For 7 crystals of space group Pmc2_1, the lattice parameter c, minimum direct gap and formation energy were calculated with r2SCAN+D3(BJ)-ATM, using the unnamed code, and are given below.

| crystal | c (Å) | minimum direct gap (eV) | formation energy (eV/atom) |
|---|---|---|---|
| MgZnTe2 | 7.261 | 2.21 | -0.7721 |
| MgZnSe2 | 6.682 | 2.56 | -1.1347 |
| MgZnS2 | 6.344 | 3.36 | -1.3598 |
| AlCdNO | 5.263 | 1.96 | -1.5012 |
| MgZnO2 | 5.136 | 2.69 | -2.2718 |
| CaAlNO | 5.127 | 2.83 | -2.2584 |
| ZnAlNO | 5.073 | 2.93 | -1.7144 |

The calculated lattice parameter c was largest for MgZnTe2 (7.261 Å) and smallest for ZnAlNO (5.073 Å). The lattice parameter c tended to follow the formation energy. Crystals whose formation energy was higher generally showed a larger lattice parameter c. ZnAlNO and MgZnO2 went against this. With a formation energy of -1.7144 eV/atom, ZnAlNO exceeded MgZnO2, at -2.2718 eV/atom, yet the lattice parameter c of ZnAlNO was 5.073 Å and thus smaller than the 5.136 Å of MgZnO2. The 4 crystals that contain oxygen had a mean lattice parameter c of 5.150 Å, the others one of 6.762 Å.